## Elastic constant C11 and lattice parameter a in crystals of space group P3m1 from calculations

I calculated the elastic constant C11 and lattice parameter a of 14 crystals of space group P3m1 with PBE. The program used was Quantum ESPRESSO 7.5. The results are collected in the table.

```json
[
  {"crystal": "Mg3Te2Se", "C11 (GPa)": 58.17, "a (Å)": 4.477},
  {"crystal": "GaIn2Sb3", "C11 (GPa)": 68.13, "a (Å)": 4.600},
  {"crystal": "MgCdSeS", "C11 (GPa)": 72.23, "a (Å)": 4.229},
  {"crystal": "Cd3HgSeS3", "C11 (GPa)": 72.81, "a (Å)": 4.255},
  {"crystal": "GaAlAs2", "C11 (GPa)": 121.72, "a (Å)": 4.047},
  {"crystal": "AlGa2As2P", "C11 (GPa)": 132.69, "a (Å)": 4.005},
  {"crystal": "HgSiPN", "C11 (GPa)": 139.07, "a (Å)": 3.637},
  {"crystal": "Al2GaP3", "C11 (GPa)": 154.28, "a (Å)": 3.894},
  {"crystal": "YGaN2", "C11 (GPa)": 174.59, "a (Å)": 3.560},
  {"crystal": "ScGaN2", "C11 (GPa)": 245.22, "a (Å)": 3.388},
  {"crystal": "ZrSiC2", "C11 (GPa)": 271.41, "a (Å)": 3.325},
  {"crystal": "MgSiN2", "C11 (GPa)": 284.46, "a (Å)": 3.108},
  {"crystal": "TiSiC2", "C11 (GPa)": 330.17, "a (Å)": 3.250},
  {"crystal": "B2PN", "C11 (GPa)": 443.55, "a (Å)": 2.897}
]
```

The columns for lattice parameter a and elastic constant C11 show a trend. The elastic constant C11 mostly decreases as the lattice parameter a increases. One exception can be seen when GaIn2Sb3 is compared with Mg3Te2Se. GaIn2Sb3 has the larger lattice parameter a, 4.600 Å against 4.477 Å. But its elastic constant C11 is higher, 68.13 GPa against 58.17 GPa. B2PN has an elastic constant C11 of 443.55 GPa. This is the highest elastic constant C11 in the table. Mg3Te2Se has the lowest elastic constant C11, at 58.17 GPa. Of the crystals in the table, 3 contain selenium. Their mean elastic constant C11 is 67.74 GPa. The mean elastic constant C11 of all others is 215.03 GPa.